Here are 7 films with (11-20) faces that contain palladium with their maximum atomic spin moment, work function, density of states near the Fermi level and mean nearest-neighbour distance. These values come from PBE calculations run in VASP 6.6.1.

| crystal | crystal structure | film | max. spin moment of an atom (μB) | work function (eV) | DOS within 0.2 eV of the Fermi level (states/eV per atom) | mean nearest-neighbour distance (Å) |
|---|---|---|---|---|---|---|
| Ni2Pd(11-20) | – | 8 Å, Pd at the surface | 0.803 | 4.84 | 1.946 | 2.46 |
| Ni2Au5Pd3(11-20) | – | 7 Å, Ni at the surface | 0.849 | 4.95 | 0.835 | 2.65 |
| Co2Pd(11-20) | CdI2 type | 6.6 Å | 1.948 | 4.53 | 1.087 | 2.42 |
| CoPd(11-20) | R-3m | 5.4 Å | 2.032 | 4.54 | 1.280 | 2.47 |
| CoNiPd(11-20) | P3m1 | 6.6 Å | 2.004 | 4.52 | 1.202 | 2.43 |
| NiPd(11-20) | R-3m | 4.0 Å | 0.908 | 4.65 | 1.801 | 2.50 |
| FePd(11-20) | WC type | 8.2 Å | 3.089 | 4.42 | 0.855 | 2.54 |

Of all the entries, Ni2Pd(11-20) has the smallest maximum atomic spin moment (0.803 μB), while FePd(11-20) has the largest (3.089 μB). As a rough rule, crystals with a larger maximum atomic spin moment here tend to have a smaller work function, though not in every case. Compare Ni2Au5Pd3(11-20) with Ni2Pd(11-20). Although Ni2Au5Pd3(11-20) has the larger maximum atomic spin moment, 0.849 μB against 0.803 μB, its work function of 4.95 eV is larger than that of Ni2Pd(11-20), 4.84 eV. If you take the 4 entries that contain nickel, their maximum atomic spin moment averages 1.141 μB. For the others the average is 2.356 μB.